I ran rVV10 calculations in VASP for 10 point defects in crystals that contain tungsten, and the table gives the resulting density of states near the Fermi level and substitution energy.

\begin{tabular}{lrrrr}
\hline
crystal & crystal structure & defect & DOS within 0.4 eV of the Fermi level (states/eV per atom) & substitution energy (eV) \\
\hline
WMoSn2S8 & Pmm2 & Sb-doped, cell of 24 atoms & 0.3 & 0.3 \\
TaWSe3S & P3m1 & Fe-doped, cell of 24 atoms & 0.5 & 1.9 \\
VWTe2Se2 & P-6m2 & I-doped, cell of 24 atoms & 0.3 & -0.4 \\
HfWTe2S2 & P3m1 & Sb-doped, cell of 24 atoms & 0.6 & 0.8 \\
WMoTe4 & P2\_1/m & Sb-doped, cell of 24 atoms & 0.4 & 1.6 \\
NbWSe4 & P-6m2 & Fe-doped, cell of 24 atoms & 0.5 & 1.6 \\
ZrWTe2S2 & P-6m2 & Se-doped, cell of 24 atoms & 0.5 & -0.6 \\
TaWO4 & P-6m2 & Nb-doped, cell of 24 atoms & 0.3 & 0.0 \\
NbWS4 & P-6m2 & Bi-doped, cell of 24 atoms & 0.2 & 5.0 \\
W2Mo2Te7Se & Pm & Bi-doped, cell of 24 atoms & 0.4 & 1.0 \\
\hline
\end{tabular}

In terms of substitution energy, Bi-doped NbWS4 was at the top with 5.0 eV and Se-doped ZrWTe2S2 at the bottom with -0.6 eV. There was no clear trend between the density of states near the Fermi level and the substitution energy in this set. For the defect energies, the defects were neutral and atoms were exchanged with the pure elements.